Data brief on sheets that contain tungsten: band gap and mean nearest-neighbour distance

This brief covers 14 sheets that contain tungsten. The band gap and mean nearest-neighbour distance in the table come from my PBE+D3(BJ) calculations in the unnamed code.

| crystal | form | band gap (eV) | mean nearest-neighbour distance (Å) |
|---|---|---|---|
| WTeSe | 4 layers | 0.000 | 2.60 |
| ReWSe4 | 2 layers | 0.000 | 2.52 |
| WTeS | 2 layers | 1.004 | 2.50 |
| TaNbWSe4S2 | single layer | 0.275 | 2.49 |
| W2Se3S | 2 layers | 1.289 | 2.47 |
| Nb2W3Se5S5 | single layer | 0.169 | 2.47 |
| NbWSe2S2 | 3 layers | 0.000 | 2.46 |
| NbW2Se3S3 | 2 layers | 0.000 | 2.45 |
| NbWSeS3 | 2 layers | 0.000 | 2.44 |
| W2SeS3 | 3 layers | 0.694 | 2.43 |
| TaWS4 | single layer | 0.000 | 2.43 |
| WS2 | 4 layers | 1.018 | 2.41 |
| W2MoS6 | 2 layers | 1.291 | 2.40 |
| VWS4 | 2 layers | 0.000 | 2.36 |

The mean nearest-neighbour distance is largest for WTeSe and smallest for VWS4, at 2.60 Å and 2.36 Å respectively. In this table, the mean nearest-neighbour distance and the band gap show no clear relation.